Here we list mean nearest-neighbour distance, electron affinity and surface energy for 8 films that contain silver. The calculations used PBEsol and were run in VASP.

```
crystal,crystal structure,film,mean nearest-neighbour distance (Å),electron affinity (eV),surface energy (J/m²)
Ag2SO4(010),Fddd,8.5 Å,1.715,4.9,0.248
AlAgO2(010),Pna2_1,10.3 Å,1.875,5.2,1.433
LiCo2AgO4(010),C2/m,5.7 Å,1.892,4.4,1.415
NaAgO2(100),C2/m,11.2 Å,2.093,4.9,0.254
AgGaS2(110),I-42d,4.0 Å,2.264,3.8,0.369
InAgSe2(11-20),R-3m,3.9 Å,2.455,3.6,0.228
AgAuTe(100),Cmcm,4.4 Å,2.620,3.5,0.315
Ag2Te(010),P2_1/c,4.4 Å,2.705,4.0,0.351
```

Ag2Te(010) has the largest mean nearest-neighbour distance in the table, 2.705 Å. Ag2SO4(010) has the smallest mean nearest-neighbour distance, 1.715 Å. Sorting by electron affinity roughly reverses the order by mean nearest-neighbour distance. Crystals with a larger electron affinity mostly have a smaller mean nearest-neighbour distance. The trend does not hold for Ag2Te(010) and InAgSe2(11-20). Electron affinity: 4.0 eV for Ag2Te(010), 3.6 eV for InAgSe2(11-20). Mean nearest-neighbour distance: 2.705 Å for Ag2Te(010), 2.455 Å for InAgSe2(11-20). So Ag2Te(010) has the larger electron affinity, but its mean nearest-neighbour distance is larger.